# Table of bulk modulus and band gap for crystals of two elements

Calculations with LDA in the unnamed code supplied the bulk modulus and band gap shown below for 8 crystals of two elements. Mean atomic masses are derived from the formulae, not from the calculations.

| crystal | structure | bulk modulus (GPa) | band gap (eV) | mean atomic mass (u) |
|---|---|---|---|---|
| Fe3Ge | Pm-3m | 207 | 0.00 | 60.04 |
| HoPt2 | Fd-3m | 187 | 0.00 | 185.03 |
| Ti3Al | P-6m2 | 121 | 0.00 | 42.65 |
| Ta2Se | P4/nmm | 68 | 0.00 | 146.96 |
| AlSb | zinc blende | 56 | 1.12 | 74.37 |
| AlCl3 | C2/m | 19 | 4.91 | 33.33 |
| K2Te | antifluorite | 17 | 2.14 | 68.60 |
| PbI2 | R-3m | 16 | 1.93 | 153.67 |

On the whole, the bulk modulus is lower where the band gap is larger. One exception is AlCl3: its band gap of 4.91 eV is larger than the 1.93 eV of PbI2, but its bulk modulus, 19 GPa, is higher than that of PbI2, 16 GPa. As a rule, LDA gives band gaps smaller than the measured values.